# Calculated values of minimum optical phonon frequency and elastic constant C11 across crystals of space group P4/mmm

What follows is a table of minimum optical phonon frequency and elastic constant C11 for 9 crystals of space group P4/mmm, computed with UPET 0.3.1 at the PET-OMAD-S level.

| crystal | min. optical phonon at Γ (cm⁻¹) | C11 (GPa) |
|---|---|---|
| Ge2SeS | -117.5 | 110.5 |
| Al5AuW2 | 13.1 | 233.2 |
| LaZnPt2 | 59.5 | 102.8 |
| Al4CuAg | 65.2 | 163.3 |
| Hg2Ir | 67.3 | 220.5 |
| TiTa2Ru3 | 79.3 | 344.4 |
| Ta3NbC4 | 91.0 | 490.1 |
| HfTiC2 | 207.8 | 456.1 |
| TiAlN2 | 279.6 | 537.7 |

As a rule, though not without exceptions, the crystals whose elastic constant C11 is higher are also those whose minimum optical phonon frequency is higher. Set against Al4CuAg, Al5AuW2 breaks the pattern: with 233.2 GPa its elastic constant C11 is higher than the 163.3 GPa of Al4CuAg, but with 13.1 cm⁻¹ its minimum optical phonon frequency is lower than the 65.2 cm⁻¹ of Al4CuAg.

In the phonon tables, a negative frequency stands for an imaginary one, and its presence means that the structure is not stable in the form given.